Crystals that contain tungsten compared by Fermi velocity and mean nearest-neighbour distance

Using SIESTA 5.4.2 with PBE, we calculated the Fermi velocity and mean nearest-neighbour distance of 14 crystals that contain tungsten. Here are the numbers.

```
crystal           mean Fermi velocity (×10⁵ m/s)  mean nearest-neighbour distance (Å)
TiWC (P3m1)                                 2.19                                 2.13
Ag3W (I4/mmm)                               2.22                                 2.83
AlRu2W (Heusler)                            2.43                                 2.66
TiRu2W (P4/mmm)                             4.35                                 2.66
NbAlW (P-6m2)                               4.40                                 2.70
WSiGe (I4mm)                                4.71                                 2.66
TiAlW (P-6m2)                               4.91                                 2.64
AgW (Cmme)                                  5.46                                 2.73
TaNbW2 (Cmm2)                               5.61                                 2.76
WN (C2/m)                                   5.69                                 2.08
TiWSi2 (Pmm2)                               5.72                                 2.62
TaW (Cmmm)                                  6.30                                 2.80
WMo2 (I4/mmm)                               7.04                                 2.75
TaWMo (Fmm2)                                7.47                                 2.74
```

For this set of crystals, knowing the mean nearest-neighbour distance tells us little about the Fermi velocity. With mean nearest-neighbour distances of 2.66 Å and 2.64 Å, AlRu2W and TiAlW are almost level, but the Fermi velocity separates them clearly: 2.43 ×10⁵ m/s against 4.91 ×10⁵ m/s.